Each row of the table is one of 10 zinc-doped crystals that contain nitrogen. The columns give the maximum gap near the Fermi level and substitution energy from PBEsol calculations. VASP 6.6.1 was used for all of them.

<table>
<tr><th>crystal</th><th>crystal structure</th><th>defect</th><th>max. gap near the Fermi level (eV)</th><th>substitution energy (eV)</th></tr>
<tr><td>Sc2InN3</td><td>Amm2</td><td>Zn-doped, cell of 24 atoms</td><td>1.17</td><td>0.841</td></tr>
<tr><td>KNa2BN2</td><td>I4/mmm</td><td>Zn-doped, cell of 30 atoms</td><td>1.64</td><td>1.501</td></tr>
<tr><td>MgSiN2</td><td>R-3m</td><td>Zn-doped, cell of 28 atoms</td><td>3.88</td><td>2.240</td></tr>
<tr><td>AlGaIn2N4</td><td>P2_1</td><td>Zn-doped, cell of 32 atoms</td><td>0.85</td><td>2.351</td></tr>
<tr><td>MgGa2GeN4</td><td>I-4</td><td>Zn-doped, cell of 40 atoms</td><td>1.77</td><td>2.460</td></tr>
<tr><td>GaN</td><td>wurtzite</td><td>Zn-doped, cell of 36 atoms</td><td>1.78</td><td>2.469</td></tr>
<tr><td>LiH2N</td><td>I-4</td><td>Zn-doped, cell of 32 atoms</td><td>2.65</td><td>2.493</td></tr>
<tr><td>InAlN2</td><td>P3m1</td><td>Zn-doped, cell of 32 atoms</td><td>0.83</td><td>3.686</td></tr>
<tr><td>Al3B5N8</td><td>Cm</td><td>Zn-doped, cell of 32 atoms</td><td>2.71</td><td>3.850</td></tr>
<tr><td>YAlIn2N4</td><td>Pm</td><td>Zn-doped, cell of 32 atoms</td><td>0.94</td><td>4.500</td></tr>
</table>

The largest maximum gap near the Fermi level in the table is that of Zn-doped MgSiN2. The smallest is that of Zn-doped InAlN2. There is no clear tendency linking the substitution energy to the maximum gap near the Fermi level here. The mean maximum gap near the Fermi level is 0.95 eV for the 4 crystals that contain indium. It is 2.40 eV for the others.

We treat only neutral defects. The energies assume atoms come from or go to the pure elements.